Table of change in volume per atom and maximum gap near the Fermi level for point defects in crystals that contain selenium

The table lists the change in volume per atom and maximum gap near the Fermi level of 9 point defects in crystals that contain selenium, calculated with r2SCAN+rVV10 in the unnamed plane-wave code.

| crystal | crystal structure | defect | change in volume (%) | max. gap near the Fermi level (eV) |
|---|---|---|---|---|
| Ge2Sb4Te7Se | Cm | Bi-doped, cell of 28 atoms | 0.633 | 0.318 |
| Cu2ZnSnSe4 | I-42m | Mg-doped, cell of 32 atoms | 2.360 | 0.270 |
| W2TeSe3 | P3m1 | I-doped, cell of 24 atoms | -0.399 | 0.748 |
| MgPbTeSe | R3m | Bi-doped, cell of 28 atoms | 0.005 | 0.707 |
| Ge2SnPbSe4 | Pm | 6.25% Cl, +2.25% biaxial strain in the (001) plane | -0.879 | 1.015 |
| Ga2Se3 | I4_1md | Cl-doped, cell of 40 atoms | -0.213 | 2.183 |
| PbSe | rock salt | 12.5% Na | -3.034 | 0.400 |
| InSe | R3m | Mg-doped, cell of 28 atoms | -1.978 | 0.414 |
| Ge4TeSe2S | Pm | Sb-doped, cell of 32 atoms | -0.751 | 0.417 |

In this table, the maximum gap near the Fermi level and the change in volume per atom show no clear relation. Cl-doped Ga2Se3 has the largest maximum gap near the Fermi level in the table (2.183 eV). The smallest belongs to Mg-doped Cu2ZnSnSe4 (0.270 eV).